### Calculated work function, surface energy and mean nearest-neighbour distance for films with (110) faces that contain copper

The table below lists the work function, surface energy and mean nearest-neighbour distance of 13 films with (110) faces that contain copper, all calculated with PBEsol in the unnamed plane-wave code.

\begin{tabular}{lrrrrr}
\hline
crystal & crystal structure & film & work function (eV) & surface energy (J/m²) & mean nearest-neighbour distance (Å) \\
\hline
CuSe(110) & zinc blende & 7.6 Å & 5.6 & 0.51 & 2.284 \\
In4CuAg(110) & Cmme & 4.7 Å & 4.3 & 0.73 & 2.701 \\
Cu2AuSn3(110) & C2/m & 4.1 Å & 4.4 & 0.84 & 2.563 \\
YCu(110) & CsCl type & 7.3 Å & 3.3 & 1.24 & 2.877 \\
ScHfCu2(110) & P4/mmm & 9.0 Å & 3.8 & 1.62 & 2.624 \\
CuPd(110) & CsCl type & 14.7 Å & 5.2 & 1.76 & 2.554 \\
AlCu8(110) & I4/mmm & 10.8 Å & 4.6 & 1.85 & 2.502 \\
Al2CuRu(110) & P4/mmm & 8.6 Å & 4.8 & 1.85 & 2.531 \\
Zr2Cu(110) & C2/m & 12.0 Å & 3.4 & 1.89 & 2.621 \\
Ti2CuAg(110) & P4mm & 8.9 Å & 4.4 & 1.91 & 2.594 \\
Cu(110) & fcc & 11.3 Å & 4.5 & 1.92 & 2.468 \\
Al3CuRu2(110) & P4/mmm & 8.6 Å & 4.8 & 2.12 & 2.519 \\
NiCu(110) & P4/mmm & 5.2 Å & 5.0 & 2.34 & 2.437 \\
\hline
\end{tabular}

The largest work function belongs to CuSe(110) (5.6 eV), the smallest work function to YCu(110) (3.3 eV). The work function and the mean nearest-neighbour distance broadly run against each other here. Where the work function is larger, the mean nearest-neighbour distance is mostly smaller. An example that breaks the trend is CuPd(110), which has a larger work function than Cu(110) (5.2 eV and 4.5 eV) but a mean nearest-neighbour distance that is larger (2.554 Å and 2.468 Å). Likewise, In4CuAg(110) has a larger work function than Zr2Cu(110) (4.3 eV and 3.4 eV), whereas its mean nearest-neighbour distance, 2.701 Å, is larger than the 2.621 Å of Zr2Cu(110).